### Results for crystals that contain germanium: formation energy and mean nearest-neighbour distance

We calculated the formation energy and mean nearest-neighbour distance of 13 crystals that contain germanium with revTPSS, using VASP 6.6.1, and collect the values below. No calculation was needed for the mean atomic mass, which follows from the formula.

| crystal | structure | formation energy (eV/atom) | mean nearest-neighbour distance (Å) | mean atomic mass (u) |
|---|---|---|---|---|
| Ge2Sn3C3 | R3m | 0.68 | 2.17 | 67 |
| Ge4C | I-4m2 | 0.40 | 2.26 | 61 |
| Ge4Sn3C | R3m | 0.33 | 2.33 | 82 |
| Si3Ge4C | Pm | 0.28 | 2.19 | 48 |
| SiGe5P8 | Pm | 0.21 | 2.32 | 46 |
| Ge5Pb | I-4m2 | 0.16 | 2.54 | 95 |
| Si3Ge4Sn3 | R3m | 0.11 | 2.50 | 73 |
| SiGe | wurtzite | 0.04 | 2.40 | 50 |
| GeSn | C2/m | 0.01 | 2.74 | 96 |
| CaGe2 | Cmmm | -0.47 | 2.71 | 62 |
| CaGe2 | CdI2 type | -0.54 | 2.70 | 62 |
| Ti2PdPtSiGe | P-4m2 | -0.74 | 2.53 | 83 |
| Ti2Pt2SiGe | P-4m2 | -0.86 | 2.54 | 98 |

As the mean nearest-neighbour distance grows, the formation energy tends to fall, though not in every case. An exception appears between GeSn (mean nearest-neighbour distance 2.74 Å, formation energy 0.01 eV/atom) and Ti2Pt2SiGe (mean nearest-neighbour distance 2.54 Å, formation energy -0.86 eV/atom). The mean nearest-neighbour distance is larger for GeSn, but its formation energy is higher. A similar mean nearest-neighbour distance does not guarantee a similar formation energy. Ge5Pb and Ti2PdPtSiGe have mean nearest-neighbour distances of 2.54 Å and 2.53 Å but formation energies of 0.16 eV/atom and -0.74 eV/atom.